**Notes on elastic constant C11, Fermi velocity and elastic constant C33 in crystals of two elements**

Calculated elastic constant C11, Fermi velocity and elastic constant C33 for 7 crystals of two elements (r2SCAN+D3(BJ), VASP 6.6.1).

<table>
<tr><th>crystal</th><th>C11 (GPa)</th><th>mean Fermi velocity (×10⁵ m/s)</th><th>C33 (GPa)</th></tr>
<tr><td>HfTe2 (CdI2 type)</td><td>81.65</td><td>3.666</td><td>32.98</td></tr>
<tr><td>TiSe2 (CdI2 type)</td><td>121.61</td><td>3.236</td><td>40.48</td></tr>
<tr><td>ZrTe2 (CdI2 type)</td><td>75.57</td><td>3.937</td><td>36.24</td></tr>
<tr><td>SnTe2 (R-3m)</td><td>68.72</td><td>5.002</td><td>31.62</td></tr>
<tr><td>YI (P-3m1)</td><td>46.57</td><td>2.002</td><td>37.91</td></tr>
<tr><td>TiTe2 (CdI2 type)</td><td>85.17</td><td>4.051</td><td>41.37</td></tr>
<tr><td>PtSe2 (CdI2 type)</td><td>182.98</td><td>3.380</td><td>22.36</td></tr>
</table>

Sorting by elastic constant C33 does not put the Fermi velocity in any recognisable order. Range of elastic constant C33: from 22.36 GPa for PtSe2 up to 41.37 GPa for TiTe2.